Calculated density of states near the Fermi level and work function for films with (10-10) faces

The table lists 6 films with (10-10) faces with their density of states near the Fermi level and work function. I calculated all values with BLYP in SIESTA. The crystal structures were relaxed beforehand with PBE.

```
crystal         crystal structure                     film  DOS within 0.2 eV of the Fermi level (states/eV per atom)  work function (eV)
NbN(10-10)              NiAs type                    5.2 Å                                                      0.770               2.681
NbVC2(10-10)                 R-3m                    3.5 Å                                                      0.586               3.473
Mo5P4C(10-10)                   –   14 Å, C at the surface                                                      0.584               3.740
Mo5AsP4(10-10)                  –  14 Å, As at the surface                                                      0.516               4.235
CrSe(10-10)             NiAs type                   13.1 Å                                                      0.424               4.243
MoP(10-10)                      –   14 Å, P at the surface                                                      0.524               4.319
```

I find the largest work function for MoP(10-10) (4.319 eV) and the smallest for NbN(10-10) (2.681 eV). As a rule, the density of states near the Fermi level is lower where the work function is larger, with some exceptions. MoP(10-10) and Mo5AsP4(10-10) do not fit the tendency. With 4.319 eV against 4.235 eV, MoP(10-10) has the larger work function, while its density of states near the Fermi level of 0.524 states/eV per atom is higher than the 0.516 states/eV per atom of Mo5AsP4(10-10).